For 10 crystals of space group C2/m that contain carbon, the density of states near the Fermi level, mean nearest-neighbour distance and formation energy were calculated with PBEsol in GPAW 26.7.0 and collected in the table below.

| crystal | DOS within 0.2 eV of the Fermi level (states/eV per atom) | mean nearest-neighbour distance (Å) | formation energy (eV/atom) |
|---|---|---|---|
| Ta3Nb2C5 | 0.33 | 2.21 | -0.67 |
| Ge4C | 0.07 | 2.11 | 0.36 |
| TiTa2NbC4 | 0.32 | 2.19 | -0.76 |
| Hf2TiMoC4 | 0.34 | 2.20 | -0.73 |
| HfTa2W2C5 | 0.33 | 2.18 | -0.43 |
| Hf4TiC5 | 0.14 | 2.26 | -0.95 |
| Si3C2 | 0.13 | 1.79 | 0.30 |
| ZrHfW2C4 | 0.28 | 2.21 | -0.51 |
| TiTa2W2C5 | 0.34 | 2.14 | -0.45 |
| ZrTiW2C4 | 0.31 | 2.15 | -0.50 |

- Of the crystals listed, Ge4C had the highest formation energy, 0.36 eV/atom, and Hf4TiC5 had the lowest formation energy, -0.95 eV/atom.
- A larger mean nearest-neighbour distance mostly went together with a lower formation energy.
- Compared with TiTa2NbC4, ZrHfW2C4 had a larger mean nearest-neighbour distance, 2.21 Å against 2.19 Å, but a higher formation energy, -0.51 eV/atom against -0.76 eV/atom, contrary to the tendency.
- Taken separately, the 5 crystals that contain titanium averaged -0.68 eV/atom in formation energy, while the others averaged -0.19 eV/atom.